# Table of band gaps: crystals of space group P3m1

This table holds calculated band gaps for 15 crystals of space group P3m1. The method was GLLB-SC, and the program was GPAW. Before these calculations, all structures had been relaxed with PBE. The mean atomic mass column follows directly from each formula.

```
crystal,mean atomic mass (u),band gap (eV)
Sc3Al2BN6,24,4.639
MgZn2HgS4,60,1.999
HgPbS2,118,1.378
Zn4SeS3,55,2.561
MgCd3Te2Se2,97,1.112
Zn3Se2S,64,2.280
Ca2Zn2SeS3,48,2.804
Cd8SeS7,75,1.673
Ge2SnTe2Se,100,0.932
Cd5PbSe6,104,1.727
ScAl2Ga3N6,33,4.048
ZnCd2PbSe4,102,1.998
CuAgCl2,61,2.207
Be2Cd2HgSe5,84,0.650
Al3InN4,31,2.530
```

The band gap is largest for Sc3Al2BN6 and smallest for Be2Cd2HgSe5. Broadly, mean atomic mass falls as band gap rises. Cd5PbSe6 and Be2Cd2HgSe5 go against this tendency. The band gap of Cd5PbSe6 is 1.727 eV and that of Be2Cd2HgSe5 is 0.650 eV, but the mean atomic mass of Cd5PbSe6, 104 u, is higher than that of Be2Cd2HgSe5, 84 u. The band gap hardly separates MgZn2HgS4 (1.999 eV) from ZnCd2PbSe4 (1.998 eV). Their mean atomic masses, 60 u and 102 u, are clearly apart. Averaged over the 3 crystals that contain aluminium, the band gap is 3.739 eV, against 1.777 eV for the rest.